Below are 16 point defects in crystals that contain oxygen with their maximum atomic spin moment and gap between filled and empty levels. The values come from calculations with TASK, run in VASP. The crystal structures used here were relaxed beforehand with r2SCAN.

```
crystal	crystal structure	defect	max. spin moment of an atom (μB)	gap between filled and empty levels (eV)
Bi2SeO2	I4/mmm	Cr-doped, cell of 25 atoms	3.35	0.00
In2O3	R-3c	V-doped, cell of 40 atoms	1.98	0.27
Li6PBrO5	F-43m	P vacancy, cell of 51 atoms	1.08	0.00
LiTaO3	R3c	Zn-doped, cell of 40 atoms	0.74	0.41
Ta3NbO10	Cm	5% N	0.60	1.77
V2O5	Pmmn	Ru-doped, cell of 28 atoms	0.54	0.61
SrTiO3	cubic perovskite	In-doped, cell of 40 atoms	0.51	1.18
Sr3V2O8	R-3m	16.7% In	0.47	0.64
Li3TaO4	I-43m	Zn-doped, cell of 32 atoms	0.46	0.94
LiNbO2	P6_3/mmc	B-doped, cell of 32 atoms	0.26	0.00
Al2O3	C2/m	Pb-doped, cell of 40 atoms	0.24	0.65
Mg2SiO4	P-3m1	Ga-doped, cell of 42 atoms	0.19	0.03
BeO	wurtzite	H-doped, cell of 72 atoms	0.14	2.25
YTaO4	C2/c	Sr-doped, cell of 24 atoms	0.13	0.00
LaBi2IO4	P4/mmm	Pb-doped, cell of 32 atoms	0.10	0.00
MgO2	Pa-3	Li-doped, cell of 48 atoms	0.08	0.00
```

Sorting these crystals by gap between filled and empty levels gives no clear order in maximum atomic spin moment.